We list 6 films with (100) faces that contain molybdenum in the table below. Each row shows the mean nearest-neighbour distance and surface energy of one crystal. These values were computed with PET-OMAD-S in UPET.

| crystal | crystal structure | film | mean nearest-neighbour distance (Å) | surface energy (J/m²) |
|---|---|---|---|---|
| TiMo3CN(100) | Imm2 | 6.4 Å | 2.05 | 2.19 |
| WMoC2(100) | Imm2 | 8.8 Å | 2.11 | 3.82 |
| WMoSi4(100) | Cmmm | 9.1 Å | 2.53 | 2.21 |
| NbWMoSi6(100) | Fmm2 | 6.8 Å | 2.56 | 2.17 |
| WMo2(100) | Fmmm | 6.3 Å | 2.59 | 3.77 |
| Ta2WMo2(100) | C2/m | 13.0 Å | 2.64 | 3.11 |

The surface energy does not follow the mean nearest-neighbour distance in any clear way here.